**On the density, elastic constant C44 and elastic constant C12 of crystals of space group R-3m that contain platinum**

Each of the 10 crystals of space group R-3m that contain platinum in the table has been treated with PBEsol in the unnamed code, and the density, elastic constant C44 and elastic constant C12 given there are the results of these calculations.

| crystal | density (g/cm³) | C44 (GPa) | C12 (GPa) |
|---|---|---|---|
| Rb4PdPt | 4.4 | 7.3 | 9 |
| Pt4GeTe5 | 11.5 | 72.6 | 72 |
| PtSnO2 | 9.9 | 17.6 | 92 |
| Ta2Al3Pt | 11.5 | 123.7 | 97 |
| Sc4GaPt3 | 9.8 | 29.6 | 107 |
| Ag5Pt3 | 14.7 | 36.7 | 143 |
| Ti2Co3Pt3 | 13.5 | 113.0 | 160 |
| AuPt | 20.4 | 32.9 | 184 |
| Pd5Pt3 | 15.8 | 55.7 | 194 |
| Pt3Ru2 | 18.2 | 78.6 | 218 |

The elastic constant C12 ranges from 9 GPa for Rb4PdPt to 218 GPa for Pt3Ru2. A higher elastic constant C12 generally goes along with a higher density in this table. A comparison of Sc4GaPt3 with Pt4GeTe5 runs the other way. With 107 GPa against 72 GPa, the elastic constant C12 of Sc4GaPt3 is higher, while its density, 9.8 g/cm³ against 11.5 g/cm³, is lower.